The table below lists the minimum direct gap, ionisation energy and surface energy of 12 films that contain scandium. I calculate all values with r2SCAN in GPAW 26.7.0.

```
crystal	crystal structure	film	minimum direct gap (eV)	ionisation energy (eV)	surface energy (J/m²)
ScAsO4(110)	I4_1/amd	9.5 Å	4.1	8.2	0.96
ScNbO4(001)	P2/c	7.6 Å	3.2	6.8	1.47
Sc2HfGeO7(010)	Cm	4.4 Å	3.9	6.0	1.40
ScIn2N3(100)	Cmc2_1	5.3 Å	1.3	5.3	1.59
ScAl5N6(010)	C2/m	8.8 Å	1.2	4.9	3.60
ScAlN2(010)	Cm	10.1 Å	2.9	4.5	1.79
Sc3InN4(100)	I4/mmm	4.5 Å	1.7	4.0	1.18
ScTaO4(010)	P-1	5.1 Å	3.1	4.0	2.02
YScInN3(010)	Imm2	9.4 Å	1.9	4.0	1.07
ScInN2(110)	P4/mmm	4.6 Å	0.8	3.8	1.09
Sc2InN3(10-10)	P-3m1	8.4 Å	0.4	3.7	3.04
LuScAlN3(010)	Imm2	9.0 Å	1.0	3.6	1.10
```

As a rule, though not a strict one, a crystal with a larger minimum direct gap also has a higher ionisation energy. ScTaO4(010) and ScIn2N3(100) go against this: ScTaO4(010) has the larger minimum direct gap (3.1 eV against 1.3 eV), yet its ionisation energy is lower, 4.0 eV against 5.3 eV.